## Computed density of states near the Fermi level and work function, films with (010) faces

Below are density of states near the Fermi level and work function of 17 films with (010) faces. All values come from PW91 calculations run in SIESTA 5.4.2. The crystal structures had been relaxed with PBEsol before these calculations.

```
crystal          crystal structure                     film  DOS within 0.2 eV of the Fermi level (states/eV per atom)  work function (eV)
ZrWSi(010)                    Ima2                    9.4 Å                                                        0.8               3.081
YZrPt2(010)                   Amm2                    5.3 Å                                                        0.8               3.252
TiMo3N2(010)                  Imm2                    8.4 Å                                                        0.6               3.510
HfTiSi2(010)                Pmc2_1                   10.2 Å                                                        0.7               3.674
CoNiSi2(010)                     –  12 Å, Co at the surface                                                        0.5               3.895
CaZrCo4Si4(010)               C2/m                    5.7 Å                                                        0.8               3.922
CoNi2RuSi4(010)                  –  12 Å, Ru at the surface                                                        0.4               3.986
CoCuAg2(010)                  C2/m                    4.0 Å                                                        0.8               4.162
PdPtSiGe(010)               Pmc2_1                   12.2 Å                                                        0.4               4.184
VNi2(010)                     Immm                    3.5 Å                                                        2.2               4.279
CoNi2PtSi4(010)                  –  12 Å, Pt at the surface                                                        0.4               4.357
TiPdSi2(010)                P2_1/m                    3.5 Å                                                        0.8               4.385
Al5Ni2Cu3(010)                  Cm                    4.0 Å                                                        0.5               4.406
AgAu3(010)                    C2/m                    7.2 Å                                                        0.3               4.510
NiPtGe2(010)                Pmc2_1                    6.0 Å                                                        0.6               4.557
FeB(010)                      Pnma                    8.8 Å                                                        0.9               4.787
TiIrO4(010)                 P2_1/c                    6.9 Å                                                        0.5               6.490
```

The work function spans 3.081 eV (ZrWSi(010)) to 6.490 eV (TiIrO4(010)). In this set, the density of states near the Fermi level does not follow the work function in any clear way. The work function of VNi2(010) is 4.279 eV, that of CoNi2PtSi4(010) is 4.357 eV, nearly the same. The density of states near the Fermi level is 2.2 states/eV per atom for VNi2(010) but 0.4 states/eV per atom for CoNi2PtSi4(010). Averaged over the 3 crystals that contain zirconium, the work function is 3.418 eV, against 4.370 eV for the remaining ones.